## Table of change in volume per atom and distance to the site's neighbours for point defects in crystals that contain gallium

Calculated change in volume per atom and distance to the site's neighbours (method PBEsol, code VASP) are tabulated for 9 point defects in crystals that contain gallium.

| crystal | crystal structure | defect | change in volume (%) | mean distance to neighbours (Å) |
|---|---|---|---|---|
| Al6Ga | R-3m | Pb-doped, cell of 28 atoms | 3.77 | 2.96 |
| GaIn3Sb2As2 | P3m1 | Pb-doped, cell of 32 atoms | 2.02 | 2.84 |
| GaIn2As3 | P3m1 | Si-doped, cell of 36 atoms | -0.38 | 2.54 |
| Ga2InAsP2 | P3m1 | Ge-doped, cell of 24 atoms | 0.90 | 2.47 |
| Al3Ga2As5 | R3m | Si-doped, cell of 30 atoms | -0.03 | 2.40 |
| GaBAsP | R3m | Si-doped, cell of 28 atoms | -1.24 | 2.21 |
| ScGaN2 | P-4m2 | 12.5% O | 1.13 | 2.10 |
| AlGaO3 | R32 | 25% Zn | 2.45 | 2.06 |
| CrGaO3 | R3c | 25% Ge | 1.62 | 1.97 |

Pb-doped Al6Ga has the largest change in volume per atom in the table (3.77 %), and Si-doped GaBAsP has the smallest change in volume per atom (-1.24 %). There is no clear relation between change in volume per atom and distance to the site's neighbours in this table. Crystals that contain arsenic, 5 in total, average 0.25 % in change in volume per atom. The remaining crystals average 2.24 %.